Each of the 11 point defects in crystals that contain phosphorus below was calculated with r2SCAN in the unnamed code, and the table gives the resulting distance to the site's neighbours, density of states near the Fermi level and change in volume per atom.

| crystal | crystal structure | defect | mean distance to neighbours (Å) | DOS within 0.4 eV of the Fermi level (states/eV per atom) | change in volume (%) |
|---|---|---|---|---|---|
| Ba3P | P6_3/mcm | La-doped, cell of 24 atoms | 2.786 | 1.20 | -2.346 |
| In3Sb2P | P3m1 | Hg-doped, cell of 24 atoms | 2.765 | 0.13 | -0.606 |
| Sc2BiP | P6_3/mmc | Sb-doped, cell of 32 atoms | 2.953 | 0.41 | -0.312 |
| Ga5AsP2N2 | R3m | C-doped, cell of 30 atoms | 2.068 | 0.08 | -0.270 |
| Ga3BSbP3 | Pmm2 | Si-doped, cell of 32 atoms | 2.261 | 0.08 | -0.007 |
| AlP | NiAs type | 4.17% Si | 2.568 | 0.18 | 0.591 |
| TaNbP2 | Cm | Zr-doped, cell of 36 atoms | 2.591 | 0.22 | 0.902 |
| ThNi2P2 | P4/nmm | 12.5% Ba | 3.174 | 0.39 | 1.206 |
| Ta2AsP | Imm2 | 10% Hf | 2.616 | 0.23 | 1.292 |
| Hf4BiAsP2 | P-6m2 | Y-doped, cell of 32 atoms | 2.678 | 0.32 | 1.427 |
| Li2AuP | P6_3/mmc | 25% Mg | 2.568 | 0.12 | 1.702 |

Crystals with a larger distance to the site's neighbours mostly have a higher density of states near the Fermi level as well, though not in every case. Compare Hg-doped In3Sb2P and Zr-doped TaNbP2: the distance to the site's neighbours is 2.765 Å for Hg-doped In3Sb2P and 2.591 Å for Zr-doped TaNbP2, while the density of states near the Fermi level is 0.13 states/eV per atom and 0.22 states/eV per atom. So here the larger distance to the site's neighbours goes with the lower density of states near the Fermi level. The same holds for ThNi2P2 with 12.5% Ba against La-doped Ba3P. With 3.174 Å, the distance to the site's neighbours of ThNi2P2 with 12.5% Ba is larger than that of La-doped Ba3P (2.786 Å), and still the density of states near the Fermi level of ThNi2P2 with 12.5% Ba, 0.39 states/eV per atom, is lower than that of La-doped Ba3P, 1.20 states/eV per atom.